### Films that contain rubidium: band gap, electron affinity and mean nearest-neighbour distance

For 8 films that contain rubidium, the band gap, electron affinity and mean nearest-neighbour distance were computed at the r2SCAN level in the unnamed plane-wave code and are listed here.

```
crystal            crystal structure                     film  band gap (eV)  electron affinity (eV)  mean nearest-neighbour distance (Å)
RbBrO3(11-20)                    R3m                    6.1 Å          4.981                   1.916                                 1.90
RbKY2F8(11-20)                     –   8 Å, Rb at the surface          7.227                   0.683                                 2.26
RbF(001)                   rock salt                   17.2 Å          5.713                   0.341                                 2.79
Rb2SiI5Br(100)                  I4mm                    7.9 Å          1.061                   4.948                                 2.85
RbPb2AsBr2(11-20)              P-6m2                    4.3 Å          1.591                   2.873                                 2.96
Rb2K3Cl5(110)                      –  11 Å, Rb at the surface          5.055                   0.744                                 3.14
RbCl(001)                  rock salt                   13.4 Å          5.479                   0.831                                 3.28
Rb2Se(110)              antifluorite                   11.5 Å          2.012                   1.429                                 3.41
```

Crystals with a larger electron affinity mostly had a smaller band gap, though not in every case. An exception to this was found in RbBrO3(11-20) compared with Rb2Se(110): 1.916 eV against 1.429 eV for the electron affinity, which is larger for RbBrO3(11-20), but 4.981 eV against 2.012 eV for the band gap, which is larger for RbBrO3(11-20).